**Minimum direct gap and volume per atom of crystals that contain gallium from calculation**

Below are the calculated minimum direct gap and volume per atom of 10 crystals that contain gallium. All values come from PBEsol calculations in ABINIT.

```
crystal	structure	minimum direct gap (eV)	volume per atom (Å³)
KGaGeO4	P6_3	3.3	15.790
GaAl3N4	P3m1	3.3	10.751
Sc2GaInO6	Cm	3.5	11.883
Al3GaSb4	P-43m	0.7	29.059
GaHO2	Pnnm	3.5	7.714
SrGaSnH	P3m1	0.6	21.245
Al7GaN8	Pmm2	3.1	10.653
Al2GaP3	P3m1	2.0	20.347
Ga4Sb2AsP	Cm	0.2	24.728
Ga3InP4	I-42m	1.3	21.357
```

The minimum direct gap and the volume per atom tend to run in opposite directions: a larger minimum direct gap usually comes with a smaller volume per atom. The tendency fails for Sc2GaInO6 and Al7GaN8. Although Sc2GaInO6 has the larger minimum direct gap, 3.5 eV against 3.1 eV, its volume per atom of 11.883 Å³ is larger than the 10.653 Å³ of Al7GaN8. A mean volume per atom of 11.796 Å³ is found for the 3 crystals that contain oxygen, against 19.734 Å³ for the remaining ones.